**Calculated maximum zone-centre phonon frequency without LO shift and density of states near the Fermi level for crystals of two elements**

Calculated with PBEsol in GPAW, the maximum zone-centre phonon frequency without LO shift and density of states near the Fermi level of 17 crystals of two elements are collected in the table below.

| crystal | structure | max. phonon at Γ, no LO shift (cm⁻¹) | DOS within 0.2 eV of the Fermi level (states/eV per atom) |
|---|---|---|---|
| AuC6 | P6/mmm | 1594.64 | 0.19 |
| LiB | NiAs type | 1399.05 | 0.16 |
| NiSi | Pmmn | 416.70 | 0.27 |
| ScP | rock salt | 322.72 | 0.13 |
| YS | rock salt | 300.46 | 0.44 |
| SiPb3 | P-4m2 | 267.15 | 0.25 |
| FeSb | NiAs type | 262.21 | 0.88 |
| TiCu | WC type | 252.73 | 1.08 |
| Nb3W | P2/m | 239.67 | 1.05 |
| SrGa2 | P6/mmm | 226.09 | 0.47 |
| SrPd2 | cubic Laves | 223.15 | 0.48 |
| Re2Pb | I4/mmm | 196.52 | 0.69 |
| InRh | CsCl type | 179.02 | 0.56 |
| ZnCd | WC type | 156.19 | 0.26 |
| Sr3Ca | Cu3Au type | 125.21 | 1.19 |
| InBi | rock salt | 98.13 | 0.63 |
| VRu | CsCl type | 95.37 | 1.56 |

Of all entries, AuC6 has the highest maximum zone-centre phonon frequency without LO shift, at 1594.64 cm⁻¹, and VRu the lowest, at 95.37 cm⁻¹. As a rule, a higher density of states near the Fermi level goes with a lower maximum zone-centre phonon frequency without LO shift in this table, though not in every case. One exception is FeSb: its density of states near the Fermi level is higher than that of ZnCd (0.88 states/eV per atom against 0.26 states/eV per atom), yet its maximum zone-centre phonon frequency without LO shift is higher (262.21 cm⁻¹ against 156.19 cm⁻¹). Similarly, the density of states near the Fermi level of TiCu (1.08 states/eV per atom) is higher than that of InRh (0.56 states/eV per atom), and yet the maximum zone-centre phonon frequency without LO shift of TiCu, 252.73 cm⁻¹, is higher than the 179.02 cm⁻¹ of InRh.